Computed electron affinity, minimum direct gap and ionisation energy for a set of films that contain silicon

We begin with a table of 11 films that contain silicon and their electron affinity, minimum direct gap and ionisation energy. The values come from calculations with WC, carried out in SIESTA 5.4.2. These calculations start from structures that had been relaxed with PBE, not with the method used for the values themselves.

```
crystal         crystal structure              film  electron affinity (eV)  minimum direct gap (eV)  ionisation energy (eV)
SiGeO4(100)                  Cmmm             9.2 Å                   5.633                    2.165                   7.798
LaNbSi2O8(100)              I-4m2            10.4 Å                   4.590                    2.389                   6.905
SiSe2(110)                  I-42d             8.5 Å                   4.224                    1.904                   6.108
Si2Ge2SnC(100)               Imm2             3.8 Å                   4.049                    1.097                   4.859
SiGeSn2(110)                 Imm2  12.4 Å, H-capped                   3.956                    0.583                   4.539
SiGe5(010)                   Imm2  18.2 Å, H-capped                   3.757                    0.763                   4.248
TiSiC2(11-20)                P3m1             6.4 Å                   3.509                    0.868                   4.352
Si5Ge(11-20)                 P3m1   7.8 Å, H-capped                   3.492                    1.157                   4.649
SiGe(110)             zinc blende   9.9 Å, H-capped                   3.393                    1.104                   4.497
K2SiPbTe4(010)               C2/m             6.3 Å                   3.072                    0.158                   3.229
SiC(10-10)                 P6_3mc   8.1 Å, H-capped                   2.316                    2.681                   4.997
```

If we compare the minimum direct gap with the ionisation energy, we see a general tendency for a larger minimum direct gap to come with a higher ionisation energy. TiSiC2(11-20) and SiGeSn2(110) are one example that goes against this tendency. TiSiC2(11-20) has the larger minimum direct gap (0.868 eV against 0.583 eV), but its ionisation energy is lower: 4.352 eV against 4.539 eV.

SiC(10-10) and SiGeO4(100) also go against the tendency. SiC(10-10) has the larger minimum direct gap of the two, 2.681 eV compared with 2.165 eV, but its ionisation energy of 4.997 eV is lower than the 7.798 eV of SiGeO4(100). Of all the crystals listed, SiGeO4(100) has the highest ionisation energy, at 7.798 eV. The lowest ionisation energy belongs to K2SiPbTe4(010), at 3.229 eV.